For 6 crystals that contain zinc, the elastic constant C12, elastic constant C11 and density of states near the Fermi level were calculated with PW91 using SIESTA 5.4.2, and the results are collected in the table below.

\begin{tabular}{lrrrr}
\hline
crystal & structure & C12 (GPa) & C11 (GPa) & DOS within 0.2 eV of the Fermi level (states/eV per atom) \\
\hline
MnZn & CsCl type & 125 & 94.1 & 0.56 \\
LuZnAlPd & F-43m & 96 & 130.9 & 0.40 \\
LaZnPt2 & P4/mmm & 91 & 123.9 & 0.39 \\
ZnPt3 & Cu3Au type & 184 & 262.4 & 0.98 \\
ZnAg & CsCl type & 101 & 104.9 & 0.25 \\
ZnCdAsCl & P-6m2 & 60 & 46.7 & 0.24 \\
\hline
\end{tabular}

On balance, a higher elastic constant C12 goes with a higher density of states near the Fermi level in this set. ZnAg and LuZnAlPd illustrate an exception: the elastic constant C12 of ZnAg (101 GPa) is higher than that of LuZnAlPd (96 GPa), but the density of states near the Fermi level of ZnAg (0.25 states/eV per atom) is lower than that of LuZnAlPd (0.40 states/eV per atom). The highest density of states near the Fermi level in the table belongs to ZnPt3 (0.98 states/eV per atom). The lowest density of states near the Fermi level belongs to ZnCdAsCl (0.24 states/eV per atom).